Here we have 17 point defects in crystals that contain iridium. For each one the table gives the change in volume per atom, substitution energy and distance to the site's neighbours. These are calculated values, from MACE-MPA-0 runs in MACE 0.3.16.

| crystal | crystal structure | defect | change in volume (%) | substitution energy (eV) | mean distance to neighbours (Å) |
|---|---|---|---|---|---|
| IrRuO4 | P-42_1m | Al-doped, cell of 24 atoms | -1.70 | -4.1 | 1.94 |
| ThIr3B2 | P6/mmm | Fe-doped, cell of 36 atoms | -0.79 | 0.7 | 2.14 |
| IrS2 | Pa-3 | Fe-doped, cell of 24 atoms | -2.90 | -0.4 | 2.25 |
| CuIrGeS4 | Imma | Si-doped, cell of 28 atoms | -1.26 | -0.6 | 2.36 |
| Al3CoCuIr | P4mm | Si-doped, cell of 24 atoms | -0.35 | 0.9 | 2.52 |
| NiPtIr2Si4 | Pm | Al-doped, cell of 32 atoms | 0.39 | -0.2 | 2.59 |
| AlIr | CsCl type | Ga-doped, cell of 32 atoms | 0.24 | 1.1 | 2.62 |
| Co3IrSi4 | R3 | Ga-doped, cell of 32 atoms | 0.72 | 0.5 | 2.63 |
| AlCu6Ir | P4/mmm | Au-doped, cell of 32 atoms | 0.97 | -0.5 | 2.66 |
| Ir | fcc | Cr-doped, cell of 27 atoms | -0.24 | -0.8 | 2.68 |
| Al3Ir | Cu3Au type | Ni-doped, cell of 32 atoms | -0.48 | 0.9 | 2.71 |
| IrGe4 | P3_121 | Sn-doped, cell of 30 atoms | 1.40 | 0.2 | 2.72 |
| CoIr2Si6 | P-3m1 | As-doped, cell of 36 atoms | 0.88 | 0.9 | 2.75 |
| Al4NiPtIrRu | Pmmm | Au-doped, cell of 32 atoms | 0.59 | 1.4 | 2.83 |
| IrRuSi2 | P4/mmm | In-doped, cell of 32 atoms | 2.41 | 3.7 | 2.85 |
| LaIrSi3 | I4mm | Sr-doped, cell of 25 atoms | 0.05 | 1.2 | 3.30 |
| BaIr2P2 | I4/mmm | Rb-doped, cell of 25 atoms | 1.15 | 1.2 | 3.69 |

In this set, In-doped IrRuSi2 has the highest substitution energy: 3.7 eV. Al-doped IrRuO4 lies at the other end, with -4.1 eV. A rough rule holds in this set. A larger distance to the site's neighbours tends to come with a higher substitution energy. Treat it as a tendency only. Here is a case that breaks the rule. Cr-doped Ir has a distance to the site's neighbours of 2.68 Å, Fe-doped ThIr3B2 one of 2.14 Å. So the distance to the site's neighbours is larger for Cr-doped Ir. Its substitution energy is -0.8 eV, though, and that is lower than 0.7 eV for Fe-doped ThIr3B2. These are neutral defects. Their energies are given for atoms exchanged with the pure elements.